The band gaps given here for 11 crystals of space group P3m1 were calculated, with PBEsol as the method and VASP as the code. The relaxation of the structures was carried out with LDA, before the calculations reported here. No calculation was needed for the mean atomic mass, which is given by the formula.

```
crystal    mean atomic mass (u)  band gap (eV)
AlGa2As3                     65            0.9
TaWMoP3                      92            0.0
Si5Ge2Pb5                   110            0.0
AlGa2P3                      43            1.3
Si3Ge                        39            0.2
AlGa2N3                      35            2.5
AlGa2Sb3                     89            0.3
MgCdS2                       50            2.0
Si3Ge3Sn2                    67            0.0
GeSnPb2C2                   105            0.0
Hg2TeSe                     152            0.0
```

As a rule, the mean atomic mass tends to be lower where the band gap is larger. Against the tendency, the mean atomic mass of AlGa2As3 is higher than that of Si3Ge (65 u against 39 u), even though AlGa2As3 has the larger band gap (0.9 eV against 0.2 eV). The band gaps here come from PBEsol, which usually gives smaller values than measurement.